Films with (110) faces compared by work function and density of states near the Fermi level

The table lists the work function and density of states near the Fermi level of 13 films with (110) faces, calculated with PBE in VASP 6.6.1.

| crystal | crystal structure | film | work function (eV) | DOS within 0.2 eV of the Fermi level (states/eV per atom) |
|---|---|---|---|---|
| Ir(110) | fcc | 5.5 Å | 5.02 | 1.85 |
| NiAu(110) | P4/mmm | 4.2 Å | 5.23 | 1.62 |
| Ni2AuIr(110) | Pmmm | 4.3 Å | 5.16 | 1.47 |
| Fe2Co(110) | Cmme | 5.8 Å | 4.26 | 1.02 |
| TiCo(110) | CsCl type | 8.4 Å | 4.07 | 0.84 |
| TiAlRh2(110) | – | 8 Å, Ti at the surface | 4.63 | 0.82 |
| NbMnN(110) | I4_1md | 6.0 Å | 3.48 | 0.70 |
| WMoSi4(110) | Cmme | 3.9 Å | 4.85 | 0.64 |
| InAuSn(110) | I4mm | 4.7 Å | 4.23 | 0.51 |
| TaNbC2(110) | P4/mmm | 4.5 Å | 3.35 | 0.40 |
| Zr2InTlC2N2(110) | – | 9 Å, Tl at the surface | 3.24 | 0.38 |
| LaAs(110) | rock salt | 10.9 Å | 3.34 | 0.34 |
| ZrHfCN(110) | P4/mmm | 6.9 Å | 2.89 | 0.28 |

There is a general tendency for the work function to increase with the density of states near the Fermi level. Compare TiCo(110) with WMoSi4(110): the density of states near the Fermi level is 0.84 states/eV per atom and 0.64 states/eV per atom respectively, so TiCo(110) has the higher density of states near the Fermi level, yet its work function is smaller (4.07 eV against 4.85 eV). For the 3 crystals that contain carbon, the mean density of states near the Fermi level is 0.35 states/eV per atom. The remaining crystals give 0.98 states/eV per atom. The extremes of density of states near the Fermi level are Ir(110) with 1.85 states/eV per atom and ZrHfCN(110) with 0.28 states/eV per atom.